Crystals of space group I-4m2 that contain phosphorus: elastic constant C12, formation energy and mean nearest-neighbour distance

The table below gives the calculated elastic constant C12, formation energy and mean nearest-neighbour distance of 13 crystals of space group I-4m2 that contain phosphorus, obtained with PET-OMat-S in UPET.

| crystal | C12 (GPa) | formation energy (eV/atom) | mean nearest-neighbour distance (Å) |
|---|---|---|---|
| CeFeCoP2 | 80.20 | -1.0060 | 2.37 |
| Al3PN2 | 65.68 | -0.9410 | 2.01 |
| CaLiGaP2 | 10.01 | -0.7230 | 2.60 |
| CaGaCuP2 | 25.32 | -0.5009 | 2.59 |
| Al2Ga2InP5 | 28.70 | -0.4523 | 2.41 |
| AlGa2As2P | 23.01 | -0.4031 | 2.44 |
| AlGa2In2P5 | 27.35 | -0.3706 | 2.43 |
| GaIn2P3 | 24.45 | -0.2749 | 2.49 |
| In3AsP2 | 21.60 | -0.2273 | 2.60 |
| Ga2InSbP2 | 20.06 | -0.2188 | 2.50 |
| In3SbP2 | 20.74 | -0.1526 | 2.65 |
| Ga2SbAs2P | 21.82 | -0.0322 | 2.52 |
| In2BAsP2 | 45.68 | 0.0862 | 2.36 |

Crystals with a larger mean nearest-neighbour distance tend to have a lower elastic constant C12. One exception is CaGaCuP2, whose mean nearest-neighbour distance of 2.59 Å is larger than the 2.44 Å of AlGa2As2P, whilst its elastic constant C12, 25.32 GPa, is higher than 23.01 GPa. Of these crystals, CeFeCoP2 has the highest elastic constant C12, at 80.20 GPa, whilst CaLiGaP2 has the lowest elastic constant C12, at 10.01 GPa. Of the crystals listed, 8 contain gallium. Their mean elastic constant C12 is 22.59 GPa, compared with 46.78 GPa for the rest.